## Results for crystals with the Heusler structure: density of states near the Fermi level, degree of spin polarisation near the Fermi level and maximum atomic spin moment

This table holds density of states near the Fermi level, degree of spin polarisation near the Fermi level and maximum atomic spin moment for 15 crystals with the Heusler structure. The values come from PBE calculations run in FLEUR. Structural relaxation was done beforehand, with PBEsol.

| crystal | DOS within 0.2 eV of the Fermi level (states/eV per atom) | degree of spin polarisation (%) | max. spin moment of an atom (μB) |
|---|---|---|---|
| ZnCo2Ge | 0.7 | 18.22 | 0.077 |
| AlFe2Mo | 0.9 | 83.95 | 0.463 |
| Co2MoGe | 1.5 | 23.65 | 1.083 |
| CdNi2Ru | 1.3 | 56.11 | 1.159 |
| TmInAg2 | 3.4 | 86.10 | 1.343 |
| TmInFe2 | 2.2 | 74.65 | 2.257 |
| MnFe2Si | 1.0 | 98.44 | 2.361 |
| FeNi2Si | 0.8 | 42.81 | 2.629 |
| Mn2CoRh | 0.7 | 79.44 | 3.073 |
| MnAlNi2 | 0.7 | 34.00 | 3.223 |
| MnNi2Sn | 0.7 | 27.93 | 3.402 |
| MnPd2Ge | 0.5 | 11.56 | 3.814 |
| TbZn2Ge | 2.4 | 79.97 | 5.753 |
| TbZn2Ga | 2.2 | 84.10 | 5.810 |
| TbZn2Al | 2.1 | 86.38 | 5.833 |

The maximum atomic spin moments do not follow the degrees of spin polarisation near the Fermi level in any recognisable pattern. Of the crystals in the table, 3 contain terbium. Their mean maximum atomic spin moment is 5.799 μB, and that of the others is 2.074 μB. No crystal here exceeds the maximum atomic spin moment of TbZn2Al, which is 5.833 μB, and none falls below that of ZnCo2Ge, which is 0.077 μB.